**Calculated volume per atom and density of crystals that contain tungsten**

Here we compare 18 crystals that contain tungsten in terms of their volume per atom and density. The values were computed with PBEsol, using Quantum ESPRESSO. Unlike the other columns, the mean atomic mass is not calculated but read off from the formula.

\begin{tabular}{lrrrr}
\hline
crystal & structure & mean atomic mass (u) & volume per atom (Å³) & density (g/cm³) \\
\hline
TaW2Mo & P2/m & 161.15 & 16.0 & 16.76 \\
W2Mo3 & R-3m & 131.11 & 15.8 & 13.75 \\
TiW3Ge8 & Pm & 98.37 & 15.7 & 10.40 \\
LiLaW2O8 & I-4 & 53.46 & 13.2 & 6.75 \\
TaW2CN2 & Amm2 & 98.11 & 10.4 & 15.73 \\
ReW3 & Immm & 184.43 & 15.4 & 19.87 \\
WN & P6\_3mc & 98.92 & 10.0 & 16.46 \\
Zr3HfW2N6 & P-3m1 & 75.32 & 11.2 & 11.12 \\
V3W2MoSi3 & I4mm & 77.86 & 13.6 & 9.47 \\
MgWO4 & Cmcm & 45.36 & 13.2 & 5.69 \\
Sr2ZnWO6 & P2\_1/c & 52.05 & 12.4 & 6.98 \\
WSiGe & P4mm & 94.85 & 14.1 & 11.14 \\
TaWMoN3 & R3 & 83.79 & 10.2 & 13.65 \\
Co2Ni2WSi7 & R3m & 51.31 & 13.1 & 6.51 \\
NbW7C8 & Fm-3m & 92.24 & 10.3 & 14.81 \\
CoPtW6 & Pm-3 & 169.63 & 15.0 & 18.77 \\
CoW2 & Fmmm & 142.20 & 13.7 & 17.20 \\
W8SiCN6 & Fmm2 & 99.68 & 10.7 & 15.43 \\
\hline
\end{tabular}

There is a general tendency for the mean atomic mass to be higher where the density is higher. One exception is TaW2CN2: its density of 15.73 g/cm³ is higher than that of W2Mo3 (13.75 g/cm³), but its mean atomic mass, 98.11 u, is lower than the 131.11 u of W2Mo3. Although the atoms of W2Mo3 are heavier, it is the less dense of the two. The reason is that they take up more room: 15.8 Å³ per atom, against 10.4 Å³ for TaW2CN2. The same kind of deviation appears for TaWMoN3 relative to TiW3Ge8. Here TaWMoN3 has the higher density, 13.65 g/cm³ against 10.40 g/cm³, and yet a mean atomic mass of 83.79 u, which is lower than the value of 98.37 u for TiW3Ge8. The volume per atom explains the result. It is 15.7 Å³ for TiW3Ge8 and 10.2 Å³ for TaWMoN3, and this difference more than makes up for the heavier atoms of TiW3Ge8, so TiW3Ge8 has the lower density. Averaged over the 3 crystals that contain oxygen, the density is 6.47 g/cm³, compared with 14.07 g/cm³ for the remaining ones. With a density of 16.76 g/cm³ for TaW2Mo and 16.46 g/cm³ for WN, the two crystals are close in this respect, but their mean atomic mass values of 161.15 u and 98.92 u are clearly apart.